Table of calculated energy above the bulk, layer spacing and mean nearest-neighbour distance for sheets that contain phosphorus

The table lists the calculated energy above the bulk, layer spacing and mean nearest-neighbour distance of 10 sheets that contain phosphorus. All values were obtained with LDA in CP2K.

<table>
<tr><th>crystal</th><th>form</th><th>energy above the bulk (J/m²)</th><th>layer spacing (Å)</th><th>mean nearest-neighbour distance (Å)</th></tr>
<tr><td>Bi2PICl2</td><td>2 layers</td><td>0.3</td><td>10.6337</td><td>2.726</td></tr>
<tr><td>In2PBr</td><td>2 layers</td><td>0.2</td><td>11.1730</td><td>2.634</td></tr>
<tr><td>Hg2PBr</td><td>3 layers</td><td>0.2</td><td>7.1640</td><td>2.536</td></tr>
<tr><td>CuSbPCl</td><td>4 layers</td><td>0.6</td><td>6.8382</td><td>2.493</td></tr>
<tr><td>SbP2</td><td>2 layers</td><td>0.5</td><td>3.7193</td><td>2.349</td></tr>
<tr><td>Zn2PBr</td><td>2 layers</td><td>0.2</td><td>6.6628</td><td>2.331</td></tr>
<tr><td>MnPSe3</td><td>2 layers</td><td>0.2</td><td>6.3953</td><td>2.294</td></tr>
<tr><td>CrPSe4</td><td>2 layers</td><td>0.2</td><td>6.2102</td><td>2.264</td></tr>
<tr><td>ScAgP2S6</td><td>2 layers</td><td>0.2</td><td>6.2184</td><td>2.144</td></tr>
<tr><td>B4PN3</td><td>5 layers</td><td>0.2</td><td>3.8625</td><td>1.502</td></tr>
</table>

The mean nearest-neighbour distance is largest for Bi2PICl2 (2.726 Å) and smallest for B4PN3 (1.502 Å). The layer spacings and mean nearest-neighbour distances in the table are broadly correlated: crystals with a larger layer spacing mostly show a larger mean nearest-neighbour distance. This trend is not followed by ScAgP2S6 and SbP2. For ScAgP2S6, the layer spacing is 6.2184 Å and the mean nearest-neighbour distance is 2.144 Å, while for SbP2 they are 3.7193 Å and 2.349 Å. Thus the layer spacing of ScAgP2S6 is larger, but its mean nearest-neighbour distance is smaller.